Table of maximum atomic spin moment and gap between filled and empty levels for point defects in crystals that contain vanadium

Below are the maximum atomic spin moment and gap between filled and empty levels of 9 point defects in crystals that contain vanadium, all calculated with HSE06 using the unnamed plane-wave code.

| crystal | crystal structure | defect | max. spin moment of an atom (μB) | gap between filled and empty levels (eV) |
|---|---|---|---|---|
| CaVO2 | C2/m | Ti-doped, cell of 32 atoms | 2.374 | 1.85 |
| Mg2VO3 | Immm | S-doped, cell of 36 atoms | 2.359 | 3.17 |
| MgVO3 | Cmcm | S-doped, cell of 40 atoms | 0.938 | 3.33 |
| V2O5 | C2/c | 5% N | 0.869 | 1.97 |
| Mg2V2O7 | C2/m | O vacancy (2-fold site), cell of 32 atoms | 0.745 | 2.93 |
| ScVO4 | I4_1/a | In-doped, cell of 24 atoms | 0.728 | 2.35 |
| Ba3V2O8 | R-3m | 12.5% P | 0.436 | 1.16 |
| LuVO4 | I4_1/amd | 12.5% P | 0.403 | 1.50 |
| YVO4 | I4_1/a | Hf-doped, cell of 24 atoms | 0.353 | 0.28 |

The maximum atomic spin moment and the gap between filled and empty levels tend to move together in this set: crystals with a larger maximum atomic spin moment usually have a larger gap between filled and empty levels. The tendency does not hold for Ti-doped CaVO2 and the O vacancy in Mg2V2O7. With 2.374 μB against 0.745 μB, Ti-doped CaVO2 has the larger maximum atomic spin moment, but its gap between filled and empty levels, 1.85 eV, is smaller than that of the O vacancy in Mg2V2O7, 2.93 eV. Of the crystals in the table, Ti-doped CaVO2 has the largest maximum atomic spin moment, at 2.374 μB, and Hf-doped YVO4 has the smallest maximum atomic spin moment, at 0.353 μB.